### Films with (110) faces: minimum direct gap, ionisation energy and electron affinity

We used CP2K with PBE+D3 to calculate the minimum direct gap, ionisation energy and electron affinity of 7 films with (110) faces. The table shows what came out. The structures we used were relaxed beforehand with a different method, PBE.

| crystal | crystal structure | film | minimum direct gap (eV) | ionisation energy (eV) | electron affinity (eV) |
|---|---|---|---|---|---|
| Cs2LiCl3(110) | Cmcm | 8.4 Å | 4.3 | 5.2 | 0.9 |
| BaSe(110) | rock salt | 4.7 Å | 2.5 | 4.3 | 1.8 |
| MgTe(110) | zinc blende | 20.7 Å | 2.1 | 5.1 | 3.0 |
| Cs2GaAgF6(110) | Fm-3m | 6.4 Å | 2.8 | 6.4 | 3.6 |
| Si2GeC(110) | Pmc2_1 | 9.0 Å | 0.9 | 4.9 | 4.2 |
| AgPS3(110) | C2/m | 22.6 Å | 1.5 | 5.7 | 4.3 |
| GeSnO4(110) | I4_1md | 7.0 Å | 1.6 | 8.1 | 6.5 |

Looking at the minimum direct gap, the two ends are Cs2LiCl3(110) (4.3 eV) and Si2GeC(110) (0.9 eV). Crystals with a larger minimum direct gap mostly have a smaller electron affinity. GeSnO4(110) and Si2GeC(110) depart from this pattern. The minimum direct gap is larger for GeSnO4(110) (1.6 eV) than for Si2GeC(110) (0.9 eV), yet the electron affinity of GeSnO4(110), at 6.5 eV, is larger than the 4.2 eV found for Si2GeC(110).